## Crystals of space group P2/m that contain nickel: density and degree of spin polarisation near the Fermi level

Calculations with PBEsol in VASP 6.6.1 were carried out for 10 crystals of space group P2/m that contain nickel, and the resulting density and degree of spin polarisation near the Fermi level are tabulated below.

| crystal | density (g/cm³) | degree of spin polarisation (%) |
|---|---|---|
| Ni5Pd3 | 10.5 | 75.65 |
| CoNi | 9.4 | 72.65 |
| FeNi3 | 9.1 | 69.53 |
| Co3Ni | 9.5 | 63.74 |
| Ni2AgAu | 12.8 | 59.75 |
| NiCu | 9.4 | 46.27 |
| MnFeNi3Pd3 | 10.1 | 44.61 |
| Fe3NiPt3Ir | 15.7 | 25.91 |
| CoNi4Ru3 | 10.7 | 22.80 |
| FeNiP4 | 5.1 | 19.92 |

The density ranges from 5.1 g/cm³ for FeNiP4 to 15.7 g/cm³ for Fe3NiPt3Ir. The density and the degree of spin polarisation near the Fermi level do not appear to be related in any clear way here. A similar density does not imply a similar degree of spin polarisation near the Fermi level: Ni5Pd3 and CoNi4Ru3 have 10.5 g/cm³ and 10.7 g/cm³ but 75.65 % and 22.80 %.